The table lists the bulk modulus and estimated Vickers hardness of 15 crystals that contain silicon. All values were calculated with PET-MAD-S 1.6 in UPET 0.3.1.

| crystal | structure | bulk modulus (GPa) | estimated Vickers hardness (GPa) |
|---|---|---|---|
| Si5Sn7 | Pm | 54 | 4 |
| SiGe7 | P-43m | 65 | 6 |
| Si2Ge3Sn | C222_1 | 67 | 6 |
| Si3Sn | C2/m | 73 | 7 |
| Si7Ge4Sn | Cm | 76 | 7 |
| Si12Ge3Sn | Cm | 80 | 7 |
| Si5Ge | P3m1 | 85 | 8 |
| Si11Ge | Cm | 86 | 8 |
| Si6Ge5C | P31m | 93 | 9 |
| BSi2As | I-42d | 107 | 12 |
| Si5Ge2C3 | P3m1 | 133 | 12 |
| Si3GeC2 | P3m1 | 148 | 12 |
| Si4GeC5 | Cm | 201 | 26 |
| Si3N4 | I-43d | 259 | 23 |
| SiC7 | P-43m | 361 | 54 |

Crystals with a higher bulk modulus mostly have a higher estimated Vickers hardness as well. Si3N4 and Si4GeC5 break the tendency. With 259 GPa, the bulk modulus of Si3N4 is higher than the 201 GPa of Si4GeC5. Its estimated Vickers hardness, 23 GPa, is lower than the 26 GPa of Si4GeC5.